Calculations with r2SCAN in the unnamed plane-wave code gave the gap between filled and empty levels, change in volume per atom and maximum atomic spin moment listed here for 10 antimony-doped crystals that contain sulfur.

| crystal | crystal structure | defect | gap between filled and empty levels (eV) | change in volume (%) | max. spin moment of an atom (μB) |
|---|---|---|---|---|---|
| Ag2SO3 | P2_1/c | Sb-doped, cell of 48 atoms | 0.065 | 1.3 | 0.170 |
| MgBe4Se4S | Imm2 | Sb-doped, cell of 50 atoms | 0.928 | 1.8 | 0.174 |
| BeS | zinc blende | Sb-doped, cell of 54 atoms | 0.000 | 1.9 | 0.204 |
| MgS | rock salt | Sb-doped, cell of 54 atoms | 0.000 | 2.0 | 0.261 |
| Cd5HgSe5S | R3 | Sb-doped, cell of 48 atoms | 0.329 | 0.9 | 0.312 |
| In2S3 | R-3c | Sb-doped, cell of 40 atoms | 0.349 | 2.0 | 0.320 |
| Mg2CdSeS2 | Cmc2_1 | Sb-doped, cell of 36 atoms | 0.803 | 1.8 | 0.343 |
| ZnS | P6_3mc | Sb-doped, cell of 36 atoms | 0.926 | 3.1 | 0.352 |
| Sc2S3 | Fddd | Sb-doped, cell of 40 atoms | 0.274 | 1.3 | 0.370 |
| CsCrS2 | R-3m | Sb-doped, cell of 28 atoms | 0.204 | 3.1 | 2.898 |

No clear connection between the maximum atomic spin moment and the gap between filled and empty levels appears in these data. Of the crystals, 3 contain selenium. Their mean gap between filled and empty levels is 0.687 eV, compared with 0.260 eV for the remainder.